In the table that follows, 13 films that contain indium are listed together with their density of states near the Fermi level and work function. These values were not measured but calculated, with PBE in VASP. Before these calculations, the structures had been relaxed with a different method, PBEsol.

| crystal | crystal structure | film | DOS within 0.2 eV of the Fermi level (states/eV per atom) | work function (eV) |
|---|---|---|---|---|
| Ti2InN3(10-10) | P-3m1 | 8.0 Å | 0.291 | 3.641 |
| InPb4Te5(100) | I4/mmm | 9.0 Å | 0.118 | 3.982 |
| ScInCu2(110) | Heusler | 6.7 Å | 0.640 | 4.068 |
| In3Sn2(001) | – | 11 Å, Sn at the surface | 0.495 | 4.070 |
| InTe(001) | rock salt | 12.3 Å | 0.404 | 4.256 |
| In3Ni2(10-10) | P-3m1 | 7.5 Å | 0.492 | 4.284 |
| In2SbN(11-20) | R3m | 5.8 Å | 0.222 | 4.403 |
| In3SbP2(100) | – | 8 Å, P at the surface | 0.639 | 4.415 |
| MnInNi2(110) | Heusler | 8.4 Å | 0.677 | 4.457 |
| In2BAsP2(100) | I-4m2 | 7.6 Å | 0.190 | 4.519 |
| InP(110) | – | 8 Å, In at the surface | 0.332 | 4.740 |
| Al2In3N5(110) | – | 8 Å, Al at the surface | 0.238 | 5.019 |
| GaInP2(110) | – | 8 Å, Ga at the surface | 0.373 | 5.185 |

The work function and the density of states near the Fermi level did not show any clear connection here. Of all the crystals listed, MnInNi2(110) had the highest density of states near the Fermi level and InPb4Te5(100) the lowest. The 3 crystals that contain nitrogen had a mean density of states near the Fermi level of 0.250 states/eV per atom, the others one of 0.436 states/eV per atom.